## Computed values of band gaps for crystals that contain zinc

Calculations with mBEEF in VASP yield the band gaps of 13 crystals that contain zinc, which the table collects. All structures used here had first been relaxed with r2SCAN. The mean atomic mass requires no calculation of the crystal. It follows from the formula alone.

| crystal | structure | mean atomic mass (u) | band gap (eV) |
|---|---|---|---|
| ZnHg5Te6 | I222 | 153 | 0.00 |
| ZnHg2Te3 | I2_12_12_1 | 142 | 0.00 |
| Zn2HgTe3 | P1 | 119 | 0.35 |
| Zn2HgTe3 | I2_12_12_1 | 119 | 0.00 |
| ZnTe | P6_422 | 96 | 0.86 |
| ZnSnAs2 | Ama2 | 83 | 0.00 |
| ZnSnAs2 | I-42d | 83 | 0.26 |
| Zn4SiGe3As8 | C2 | 69 | 0.00 |
| LaZnPO | R-3m | 63 | 1.58 |
| Zn5Cd2S7 | R3m | 55 | 2.26 |
| Cu2ZnSnS4 | P-42c | 55 | 0.50 |
| Zn4SeS3 | Pmm2 | 55 | 2.62 |
| SrZnO2 | Cmcm | 46 | 2.86 |

The mean atomic mass and the band gap mostly move in opposite directions: crystals with a higher mean atomic mass usually show a smaller band gap. Compare Zn2HgTe3 (P1) and Zn4SiGe3As8: the first has the higher mean atomic mass, 119 u against 69 u, but its band gap is larger, 0.35 eV against 0.00 eV.